Crystals that contain indium and their calculated density, formation energy and volume per atom

The following table summarizes the density, formation energy and volume per atom of 10 crystals that contain indium, as calculated with UPET at the PET-OMat-S+D3(BJ) level. No calculation is involved in the mean atomic mass, which is fixed by the formula of each compound.

```
crystal      structure  density (g/cm³)  formation energy (eV/atom)  mean atomic mass (u)  volume per atom (Å³)
InBiTe3           C2/m            7.306                     -0.2206                   141                32.119
Ga2In2Sb3As         Pm            5.549                     -0.0820                   101                30.275
In6Te4Se3S2         Cm            5.647                     -0.4125                   100                29.413
GaIn2As3            Cc            5.459                     -0.2004                    87                26.571
GaInSe2         P6_3mc            5.274                     -0.4984                    86                26.959
GaIn3Se3S           Pm            5.195                     -0.5253                    85                27.295
In2SeS              Cm            5.092                     -0.5440                    85                27.776
Mg2In2Te2S3      P-3m1            4.532                     -0.8441                    70                25.632
AlInBN3           P2_1            5.429                     -0.8063                    32                 9.922
Sc2Al3InN6        P31m            4.085                     -1.2743                    31                12.523
```

A tendency for the mean atomic mass to be higher in crystals whose volume per atom is larger can be seen in the table. This tendency does not hold for In2SeS and GaIn2As3. Although In2SeS has the larger volume per atom of the two (27.776 Å³ against 26.571 Å³), its mean atomic mass, 85 u, is lower than that of GaIn2As3, 87 u.